I ran r2SCAN calculations in VASP on 17 films that contain lead, and the table below collects their electron affinity, mean nearest-neighbour distance, surface energy and ionisation energy.

| crystal | crystal structure | film | electron affinity (eV) | mean nearest-neighbour distance (Å) | surface energy (J/m²) | ionisation energy (eV) |
|---|---|---|---|---|---|---|
| AgPbAsS3(001) | P2_1/c | 10.8 Å | 3.7 | 2.4028 | 0.28 | 5.607 |
| PbSbAsO6(11-20) | P312 | 7.8 Å | 4.4 | 1.8889 | 0.99 | 7.489 |
| Pb6Te5Se(10-10) | P-3m1 | 7.8 Å | 4.1 | 3.0094 | 0.36 | 4.923 |
| Sn2Pb3S5(010) | C2/m | 5.8 Å | 2.7 | 2.6026 | 0.07 | 4.540 |
| Cd2Pb3Se5(010) | C2/m | 12.0 Å | 3.5 | 2.8057 | 0.20 | 4.801 |
| CdPbSeS(11-20) | P3m1 | 8.1 Å | 3.8 | 2.6306 | 0.33 | 5.589 |
| SnPbTeSe(100) | P4/nmm | 8.8 Å | 3.7 | 2.8916 | 0.23 | 4.514 |
| SnPbTe2(110) | P4/mmm | 12.7 Å | 3.5 | 2.9959 | 0.17 | 4.318 |
| CdPb2S3(100) | Immm | 8.0 Å | 3.2 | 2.5838 | 0.42 | 4.821 |
| Pb2TeS(11-20) | R-3m | 6.5 Å | 4.4 | 2.9289 | 0.53 | 4.463 |
| MgPb2Te2Se(110) | I4mm | 9.4 Å | 3.6 | 2.8976 | 0.24 | 4.655 |
| PbCl2(010) | Pnma | 6.7 Å | 4.3 | 2.8108 | 0.21 | 7.587 |
| PbF2(001) | Pnma | 3.8 Å | 1.9 | 2.2883 | 0.25 | 6.928 |
| PbO2(100) | rutile | 12.5 Å | 7.5 | 2.1501 | 0.95 | 7.889 |
| ZnPbSeS(10-10) | P6_3mc | 10.2 Å | 4.0 | 2.4897 | 0.21 | 5.442 |
| PbTe(110) | rock salt | 6.8 Å | 4.4 | 3.1891 | 0.50 | 4.527 |
| LiGaPb2O6(10-10) | P-31m | 4.7 Å | 5.6 | 1.9761 | 1.46 | 6.139 |

Where the surface energy is higher, the electron affinity is usually larger too. CdPb2S3(100) and PbCl2(010) do not fit the tendency. With 0.42 J/m² against 0.21 J/m², CdPb2S3(100) has the higher surface energy, while its electron affinity of 3.2 eV is smaller than the 4.3 eV of PbCl2(010). The 3 crystals that contain oxygen have a mean surface energy of 1.13 J/m². The others average 0.29 J/m². The surface energy is highest for LiGaPb2O6(10-10) and lowest for Sn2Pb3S5(010), at 1.46 J/m² and 0.07 J/m² respectively.